The data set covers 9 crystals that contain chromium. For each of them the table gives the Young's modulus, bulk modulus, elastic constant C44 and density of states near the Fermi level, calculated with PBE in the unnamed plane-wave code. Some of the crystals in this data set exist only on paper, and calculations like these do not show which of them can be made.

```
crystal	structure	Young's modulus (GPa)	bulk modulus (GPa)	C44 (GPa)	DOS within 0.2 eV of the Fermi level (states/eV per atom)
CrN	WC type	569.5	355.2	169.09	0.709
TaCrC2	P4/mmm	444.2	268.8	144.97	0.520
Nb2CrWN2	P4mm	420.8	293.5	131.14	0.327
ZrHfCrN3	I4mm	346.1	226.2	118.11	0.338
NbCrW2P2	P4mm	301.5	185.2	91.38	0.540
CrCo2Si	Heusler	252.1	225.8	147.11	0.547
CrH2	fluorite	242.7	158.4	95.23	0.560
Ti4CrFe2Ni	R3m	191.0	176.6	84.65	0.721
Sc6Cr2CN	Fm-3m	123.0	91.3	57.30	1.129
```

As a rule, the bulk modulus is higher where the elastic constant C44 is higher, though not in every case. Compare CrCo2Si with Nb2CrWN2. With 147.11 GPa against 131.14 GPa, CrCo2Si has a higher elastic constant C44, yet its bulk modulus of 225.8 GPa is lower than the 293.5 GPa of Nb2CrWN2. In this table CrN reaches the highest elastic constant C44, 169.09 GPa, while Sc6Cr2CN has the lowest elastic constant C44, 57.30 GPa.